## Calculated density, band gap, formation energy and effective hole mass of crystals of three elements

The table below collects the density, band gap, formation energy and effective hole mass of 9 crystals of three elements, all of them calculated with PBEsol in VASP.

| crystal | structure | density (g/cm³) | band gap (eV) | formation energy (eV/atom) | hole mass (mₑ) |
|---|---|---|---|---|---|
| K4IF3 | Pm-3m | 2.5 | 4.52 | -2.1668 | 1.3 |
| Li8TiO6 | R-3 | 2.7 | 3.41 | -2.2251 | 1.2 |
| Mg3SbAs | P2/m | 3.8 | 0.35 | -0.4700 | 0.1 |
| Ga4AsP3 | Amm2 | 4.5 | 1.25 | -0.3753 | 0.2 |
| AlIn3S6 | R3 | 4.5 | 0.93 | -0.6942 | 0.7 |
| CsInSe3 | P2_1/c | 4.7 | 1.32 | -0.7039 | 1.2 |
| Al4BiSb3 | Cm | 4.7 | 0.72 | -0.0479 | 0.2 |
| Al4InN5 | R-3m | 5.3 | 2.85 | -1.0043 | 0.6 |
| ScBiO3 | P3m1 | 7.6 | 1.34 | -2.2948 | 0.4 |

The effective hole mass broadly follows the band gap, so that crystals whose band gap is larger tend to have an effective hole mass that is larger too. The tendency does not hold everywhere. Compared with CsInSe3, Al4InN5 has the larger band gap (2.85 eV against 1.32 eV) but an effective hole mass that is smaller, 0.6 mₑ against 1.2 mₑ. Of the crystals listed, K4IF3 has the largest effective hole mass, 1.3 mₑ, and Mg3SbAs the smallest, at 0.1 mₑ.

As is usual for PBEsol, the band gaps obtained here are likely to be smaller than measured ones.